7 crystals of space group Fm-3m are listed below with their density, minimum direct gap and mean nearest-neighbour distance. All values were calculated with TM in VASP.

\begin{tabular}{lrrr}
\hline
crystal & density (g/cm³) & minimum direct gap (eV) & mean nearest-neighbour distance (Å) \\
\hline
Cs2AgBiBr6 & 5.0 & 2.490 & 3.02 \\
Rb2SnCl6 & 3.4 & 2.656 & 2.69 \\
Rb2SeCl6 & 3.2 & 2.663 & 2.65 \\
Ba2ZrTiS6 & 4.3 & 0.149 & 2.62 \\
Ba2ScTaO6 & 7.1 & 3.188 & 2.20 \\
Ba2ZrTiO6 & 6.1 & 2.459 & 2.19 \\
Ba2TaAlO6 & 7.6 & 3.635 & 2.14 \\
\hline
\end{tabular}

The largest mean nearest-neighbour distance belongs to Cs2AgBiBr6, at 3.02 Å. The smallest mean nearest-neighbour distance belongs to Ba2TaAlO6, at 2.14 Å. In most cases, the mean nearest-neighbour distance is smaller where the density is higher. Cs2AgBiBr6 runs against this: its density is higher than that of Rb2SeCl6 (5.0 g/cm³ against 3.2 g/cm³), yet its mean nearest-neighbour distance is larger (3.02 Å against 2.65 Å).